Calculations with PBE in CP2K gave the density of states near the Fermi level and work function of 9 films with (010) faces that contain nitrogen, which are listed here. Prior to these calculations, the structures were relaxed with PBEsol.

| crystal | crystal structure | film | DOS within 0.2 eV of the Fermi level (states/eV per atom) | work function (eV) |
|---|---|---|---|---|
| ZrHfTiN3(010) | Imm2 | 6.7 Å | 0.34 | 2.373 |
| Ti2Nb3CN4(010) | Immm | 8.6 Å | 0.38 | 3.123 |
| ZrHfN2(010) | C2/m | 6.4 Å | 0.43 | 3.131 |
| Hf2Ti2NbN5(010) | Imm2 | 4.4 Å | 0.53 | 2.603 |
| Ta2Nb2CN3(010) | C2/m | 4.5 Å | 0.66 | 4.080 |
| Hf4CN(010) | Cmmm | 11.3 Å | 0.71 | 3.376 |
| HfTiN(010) | Cmmm | 11.2 Å | 0.82 | 3.548 |
| Ta3CN2(010) | Ama2 | 4.5 Å | 0.84 | 4.692 |
| Zr4CN(010) | Cmmm | 3.8 Å | 0.95 | 3.386 |

The work function and the density of states near the Fermi level generally rise together across the table. The tendency does not hold for Ta2Nb2CN3(010) and Zr4CN(010). The work function of Ta2Nb2CN3(010) is larger, 4.080 eV against 3.386 eV, but its density of states near the Fermi level, 0.66 states/eV per atom, is lower than that of Zr4CN(010), 0.95 states/eV per atom. Ta3CN2(010) shows the largest work function, 4.692 eV, while ZrHfTiN3(010) shows the smallest work function, 2.373 eV.